Computed transverse speed of sound, elastic constant C11, minimum optical phonon frequency and shear modulus of crystals that contain scandium

We calculated the transverse speed of sound, elastic constant C11, minimum optical phonon frequency and shear modulus of 13 crystals that contain scandium. The method was SevenNet-l3i5+D3(BJ), and the program was SevenNet. The results are in the table.

```
crystal	structure	transverse speed of sound (km/s)	C11 (GPa)	min. optical phonon at Γ (cm⁻¹)	shear modulus (GPa)
YSc2AlO6	P-6m2	3.6	250	-152	53
Sc4AlN5	I4/mmm	5.9	421	-142	149
YSc5In2N8	R3m	4.4	350	62	109
Sc5Al3N8	R-3m	5.2	392	78	119
Sc4GaN5	R-3m	4.8	380	81	113
Sc4InN5	R-3m	4.8	375	99	122
ScAuO2	R-3m	2.0	177	101	34
LuScAl2O6	P-3m1	4.1	293	104	94
ScAl2GaO6	P-3m1	4.7	332	113	96
YSc4N5	R-3m	5.4	368	114	137
Sc4AlN5	R-3m	5.4	386	120	127
Sc3InO6	R3	3.9	289	157	71
ScPdAs	half-Heusler	1.6	138	175	16
```

The shear modulus ranged from 16 GPa for ScPdAs to 149 GPa for Sc4AlN5 (I4/mmm). We saw a tendency in the table. Where the transverse speed of sound was higher, the shear modulus was mostly higher too. Compare Sc5Al3N8 with Sc4InN5. The transverse speed of sound of Sc5Al3N8 was 5.2 km/s, that of Sc4InN5 was 4.8 km/s. The shear modulus came to 119 GPa and 122 GPa. So the shear modulus of Sc5Al3N8 was lower, against the tendency.

The table listed imaginary frequencies as negative numbers. So each negative entry pointed to an instability. The structure was not stable in this form.